**Overview of estimated Vickers hardness, Poisson's ratio, Debye temperature and volume per atom in crystals of four elements**

This table collects calculated estimated Vickers hardness, Poisson's ratio, Debye temperature and volume per atom for 12 crystals of four elements, obtained with PET-OMat-S in UPET 0.3.1.

```
crystal            estimated Vickers hardness (GPa)  Poisson's ratio  elastic Debye temperature (K)  volume per atom (Å³)
AlIn2Sb2As (P3m1)                               3.3           0.2880                          218.6                 31.99
Al2GaIn2Sb5 (Cm)                                3.5           0.2699                          225.9                 32.53
Al2Ga2InSb5 (R3m)                               3.7           0.2590                          236.0                 31.37
In4SbAsP2 (Pm)                                  3.8           0.2718                          240.4                 29.68
AlIn6As2P5 (R3m)                                4.6           0.2750                          286.9                 26.45
AlGaSbAs (Pmm2)                                 5.0           0.2438                          297.1                 26.83
Al3SbAsP (Imm2)                                 5.4           0.2658                          363.9                 24.64
Al4SbAsP2 (I-4)                                 5.8           0.2630                          399.4                 23.56
Al5GaAs4P2 (Cm)                                 6.3           0.2530                          405.2                 22.63
Ga7As2P3N2 (Imm2)                               7.9           0.2413                          409.9                 18.66
AlB2AsP2 (I-4m2)                               12.4           0.2170                          655.3                 15.32
AlGa3In2N6 (Pm)                                12.7           0.2604                          534.0                 12.96
```

Where the Poisson's ratio is higher, the Debye temperature is usually lower. Compare Al3SbAsP and Al2Ga2InSb5: the Poisson's ratio is 0.2658 for Al3SbAsP and 0.2590 for Al2Ga2InSb5, yet the Debye temperature of Al3SbAsP, 363.9 K, is higher than that of Al2Ga2InSb5, 236.0 K. Likewise, AlGa3In2N6 has a higher Poisson's ratio than AlGaSbAs, with 0.2604 against 0.2438, and yet the Debye temperature of AlGa3In2N6, at 534.0 K, is higher than the value of 297.1 K for AlGaSbAs. Of all entries, AlIn2Sb2As has the highest Poisson's ratio, 0.2880, and AlB2AsP2 the lowest, 0.2170. Almost the same Poisson's ratio (0.2590 for Al2Ga2InSb5, 0.2604 for AlGa3In2N6) goes with a clearly different Debye temperature (236.0 K against 534.0 K).